The following table summarizes calculated minimum direct gap and mean nearest-neighbour distance for 16 films with (110) faces. The calculations employed r2SCAN as implemented in VASP.

| crystal | crystal structure | film | minimum direct gap (eV) | mean nearest-neighbour distance (Å) |
|---|---|---|---|---|
| Pb2TeSe(110) | P4mm | 12.7 Å | 1.1 | 2.92 |
| Na2Se(110) | antifluorite | 9.7 Å | 2.7 | 2.87 |
| PbS(110) | rock salt | 8.3 Å | 1.7 | 2.74 |
| CdHgS2(110) | Pmn2_1 | 14.6 Å | 1.2 | 2.50 |
| GaAs(110) | zinc blende | 22.0 Å | 1.2 | 2.44 |
| TlCuSe2(110) | I-42d | 6.2 Å | 0.3 | 2.41 |
| CuBr(110) | zinc blende | 10.1 Å | 1.4 | 2.40 |
| Al2AsP(110) | Pmn2_1 | 6.8 Å | 2.2 | 2.33 |
| BeSe(110) | zinc blende | 9.1 Å | 3.4 | 2.19 |
| ScAlN2(110) | P4/mmm | 19.3 Å | 1.4 | 2.11 |
| MgO(110) | rock salt | 6.0 Å | 2.6 | 1.99 |
| ZnF2(110) | rutile | 13.6 Å | 3.7 | 1.99 |
| ZrO2(110) | I4_1/amd | 4.2 Å | 3.2 | 1.97 |
| LaVO4(110) | I4_1/amd | 7.9 Å | 3.3 | 1.84 |
| Li2SiO3(110) | Cmc2_1 | 9.2 Å | 5.2 | 1.69 |
| SiO2(110) | I-42d | 7.1 Å | 4.3 | 1.57 |

The minimum direct gap ranges from 0.3 eV for TlCuSe2(110) to 5.2 eV for Li2SiO3(110). A larger mean nearest-neighbour distance is, for the most part, accompanied by a smaller minimum direct gap. This tendency is not without exceptions. Although Na2Se(110) has the larger mean nearest-neighbour distance (2.87 Å against 2.40 Å for CuBr(110)), its minimum direct gap of 2.7 eV is larger than that of CuBr(110), 1.4 eV.